## Crystals that contain bismuth, with calculated formation energy and mean nearest-neighbour distance

This entry recorded the formation energy and mean nearest-neighbour distance of 16 crystals that contain bismuth. All values were calculated at the SevenNet-l3i5 level with SevenNet 0.13.0.

```json
[
  {"crystal": "AlBiO3", "structure": "R-3c", "formation energy (eV/atom)": -2.068, "mean nearest-neighbour distance (Å)": 2.021},
  {"crystal": "Na2Sr6BiSbO12", "structure": "R-3", "formation energy (eV/atom)": -2.244, "mean nearest-neighbour distance (Å)": 2.234},
  {"crystal": "TlBiTeSe", "structure": "P4/mmm", "formation energy (eV/atom)": -0.222, "mean nearest-neighbour distance (Å)": 3.139},
  {"crystal": "LuPtBi", "structure": "half-Heusler", "formation energy (eV/atom)": -1.003, "mean nearest-neighbour distance (Å)": 2.890},
  {"crystal": "ScPb2BiO6", "structure": "Amm2", "formation energy (eV/atom)": -1.582, "mean nearest-neighbour distance (Å)": 2.153},
  {"crystal": "TlBi", "structure": "zinc blende", "formation energy (eV/atom)": 0.175, "mean nearest-neighbour distance (Å)": 3.064},
  {"crystal": "ScAlBi2O6", "structure": "C2/m", "formation energy (eV/atom)": -2.086, "mean nearest-neighbour distance (Å)": 2.000},
  {"crystal": "Cu4BiAs3S4", "structure": "Pm", "formation energy (eV/atom)": -0.159, "mean nearest-neighbour distance (Å)": 2.319},
  {"crystal": "AlRuBi2O6", "structure": "P4/mmm", "formation energy (eV/atom)": -1.325, "mean nearest-neighbour distance (Å)": 2.076},
  {"crystal": "AlBiO3", "structure": "R3c", "formation energy (eV/atom)": -2.088, "mean nearest-neighbour distance (Å)": 1.987},
  {"crystal": "Na2LiBiO4", "structure": "P-6m2", "formation energy (eV/atom)": -1.108, "mean nearest-neighbour distance (Å)": 2.186},
  {"crystal": "ScBiO3", "structure": "P3m1", "formation energy (eV/atom)": -2.201, "mean nearest-neighbour distance (Å)": 2.232},
  {"crystal": "TaNb3Ge4Bi2Sb2", "structure": "I4mm", "formation energy (eV/atom)": -0.201, "mean nearest-neighbour distance (Å)": 2.787},
  {"crystal": "YGaNi3Bi", "structure": "P-6m2", "formation energy (eV/atom)": -0.271, "mean nearest-neighbour distance (Å)": 2.609},
  {"crystal": "Ba2PbBiO6", "structure": "C2/m", "formation energy (eV/atom)": -1.772, "mean nearest-neighbour distance (Å)": 2.319},
  {"crystal": "NaBiO2", "structure": "C2/c", "formation energy (eV/atom)": -1.377, "mean nearest-neighbour distance (Å)": 2.231}
]
```

Of the crystals listed, TlBi had the highest formation energy, 0.175 eV/atom, and Na2Sr6BiSbO12 had the lowest formation energy, -2.244 eV/atom. The crystals with the higher formation energy generally also had the larger mean nearest-neighbour distance.

Not every crystal followed this tendency. AlRuBi2O6, with a formation energy of -1.325 eV/atom, had a higher formation energy than Na2Sr6BiSbO12 (-2.244 eV/atom), yet its mean nearest-neighbour distance of 2.076 Å was smaller than the 2.234 Å of Na2Sr6BiSbO12. Another exception was found for Na2LiBiO4 and Ba2PbBiO6. Although Na2LiBiO4 had the higher formation energy, at -1.108 eV/atom compared with -1.772 eV/atom for Ba2PbBiO6, its mean nearest-neighbour distance (2.186 Å) was smaller than that of Ba2PbBiO6 (2.319 Å). Divided into the 10 crystals that contain oxygen and the remaining ones, the table gave mean values of formation energy of -1.785 eV/atom and -0.280 eV/atom.